Here are 7 crystals of space group Pmmm that contain cobalt, each with its lattice parameter b, lattice parameter a, density and maximum atomic spin moment. None of these numbers is measured. They come from WC calculations that I ran in SIESTA 5.4.2.

| crystal | b (Å) | a (Å) | density (g/cm³) | max. spin moment of an atom (μB) |
|---|---|---|---|---|
| MnFeCoNi | 3.4730 | 3.47 | 9.0 | 1.816 |
| FeCo3 | 3.4803 | 2.48 | 9.0 | 2.545 |
| MnFe2CoNi8 | 3.5248 | 3.49 | 9.0 | 3.284 |
| FeCoNiPd | 3.5915 | 3.58 | 9.8 | 2.858 |
| FeCoNiPt | 3.6167 | 3.59 | 12.7 | 2.858 |
| BaSrMnCoO5 | 5.4306 | 3.82 | 6.1 | 3.002 |
| BaSrCoNiO5 | 5.4786 | 3.72 | 6.2 | 2.318 |

- The largest lattice parameter a in the table belongs to BaSrMnCoO5, at 3.82 Å, and the smallest to FeCo3, at 2.48 Å.
- The lattice parameter b and the lattice parameter a largely move in step: the larger the one, the larger the other, as a rule.
- The rule does not hold for FeCo3 compared with MnFeCoNi. Its lattice parameter b is larger (3.4803 Å versus 3.4730 Å), but its lattice parameter a is smaller (2.48 Å versus 3.47 Å).
- With a lattice parameter b of 3.4730 Å for MnFeCoNi and 3.4803 Å for FeCo3, the two are nearly alike in that respect. Their lattice parameters a, 3.47 Å and 2.48 Å, are not.